Crystals that contain zinc: calculated bulk modulus, elastic constant C11, shear modulus and density

Below are bulk modulus, elastic constant C11, shear modulus and density of 21 crystals that contain zinc. They come from CHGNet 0.3.0 calculations run in the chgnet package.

\begin{tabular}{lrrrrr}
\hline
crystal & structure & bulk modulus (GPa) & C11 (GPa) & shear modulus (GPa) & density (g/cm³) \\
\hline
ZnPt3 & Cu3Au type & 209 & 236.97 & 29 & 17.75 \\
ZnAl2O4 & spinel & 183 & 239.50 & 69 & 4.46 \\
TiZn4SiO8 & F-43m & 178 & 207.59 & 40 & 5.19 \\
Mg3ZnO4 & Pm-3m & 133 & 212.40 & 71 & 4.29 \\
LiZnN & half-Heusler & 126 & 207.84 & 36 & 4.80 \\
ZnO & wurtzite & 122 & 167.95 & 33 & 5.45 \\
ZnCdCo4O8 & F-43m & 121 & 148.71 & 27 & 6.15 \\
ZnAu & CsCl type & 102 & 102.51 & 3 & 13.37 \\
ZnSnN2 & P3m1 & 98 & 155.45 & 28 & 6.25 \\
ZnCu & CsCl type & 97 & 102.69 & 15 & 8.27 \\
MgZnCd2O4 & R3m & 95 & 132.98 & 24 & 5.35 \\
HfZn2 & cubic Laves & 85 & 107.36 & 19 & 10.31 \\
ZrZn & CsCl type & 81 & 88.98 & 9 & 7.00 \\
ZnSnPF & P4/mmm & 74 & 91.74 & 20 & 5.08 \\
ZnS & wurtzite & 67 & 100.29 & 22 & 3.99 \\
CaZn5 & P6/mmm & 61 & 79.10 & 17 & 5.68 \\
YZn & CsCl type & 54 & 65.28 & 10 & 5.55 \\
LiZnP & half-Heusler & 54 & 72.41 & 13 & 3.64 \\
ZnCd3Se4 & P-43m & 47 & 54.14 & 5 & 5.29 \\
LaZn & CsCl type & 44 & 48.04 & 8 & 6.40 \\
Zn2SeS & P-4m2 & 38 & 58.04 & 20 & 4.61 \\
\hline
\end{tabular}

Where the elastic constant C11 is higher, the bulk modulus is usually higher too. MgZnCd2O4 and ZnAu go against the tendency. The elastic constant C11 is higher for MgZnCd2O4, at 132.98 GPa against 102.51 GPa. Its bulk modulus is still lower, at 95 GPa against 102 GPa. The mean elastic constant C11 is 184.85 GPa among the 6 crystals that contain oxygen. It is 104.72 GPa among the others. The highest elastic constant C11 belongs to ZnAl2O4. The lowest belongs to LaZn.